This page collects calculated ionisation energy and band gap for 9 single layers. The calculations were carried out in Quantum ESPRESSO at the LDA level. Prior to these calculations, the structures were relaxed with r2SCAN.

| crystal | ionisation energy (eV) | band gap (eV) |
|---|---|---|
| CaCl2 | 8.4 | 5.6 |
| Zn3CdBr8 | 7.2 | 3.2 |
| BiSbBr2O2 | 7.0 | 1.7 |
| NbS2Cl2 | 5.9 | 1.6 |
| Sb2AsPS8 | 5.9 | 0.9 |
| NbS2Br2 | 5.9 | 1.6 |
| SnO | 5.7 | 3.0 |
| GaTe | 5.2 | 0.9 |
| W2Te3S | 5.0 | 1.0 |

- Averaged over the 4 crystals that contain sulfur, the band gap is 1.3 eV. For the remaining crystals, the average is 2.9 eV.
- A tendency can be seen for the ionisation energy to be higher in crystals whose band gap is larger.
- This does not hold for every pair. SnO has a larger band gap than NbS2Cl2 (3.0 eV against 1.6 eV), but a lower ionisation energy (5.7 eV against 5.9 eV).